The table lists density of states near the Fermi level and Fermi velocity for 11 crystals of two elements, calculated with MS2 in VASP. The crystal structures had been relaxed with PBEsol before these calculations. The mean atomic mass is not a calculated result. It follows from the formula.

| crystal | mean atomic mass (u) | DOS within 0.2 eV of the Fermi level (states/eV per atom) | mean Fermi velocity (×10⁵ m/s) |
|---|---|---|---|
| MgAl (R-3m) | 26 | 0.419 | 11.53 |
| VNi2 (Immm) | 56 | 0.816 | 3.61 |
| FeNi (CsCl type) | 57 | 1.056 | 3.61 |
| CoCu3 (R-3m) | 62 | 0.422 | 6.12 |
| MnAs (zinc blende) | 65 | 0.600 | 5.40 |
| MnAs (P6_3/mmc) | 65 | 0.617 | 4.41 |
| ZrCu (Cmcm) | 77 | 0.904 | 2.49 |
| FePd (CsCl type) | 81 | 0.947 | 3.63 |
| CuRu (Cmmm) | 82 | 1.256 | 3.64 |
| SbTe3 (R3m) | 126 | 0.609 | 7.90 |
| FePt2 (I4/mmm) | 149 | 0.599 | 5.96 |

Where the density of states near the Fermi level is higher, the Fermi velocity is lower in most cases. Not every pair follows this. For CuRu the density of states near the Fermi level is 1.256 states/eV per atom, for ZrCu it is 0.904 states/eV per atom, yet the Fermi velocity of CuRu, at 3.64 ×10⁵ m/s, is higher than the 2.49 ×10⁵ m/s of ZrCu. The density of states near the Fermi level of MgAl is 0.419 states/eV per atom, that of CoCu3 is 0.422 states/eV per atom, nearly the same. The Fermi velocity is 11.53 ×10⁵ m/s for MgAl but 6.12 ×10⁵ m/s for CoCu3.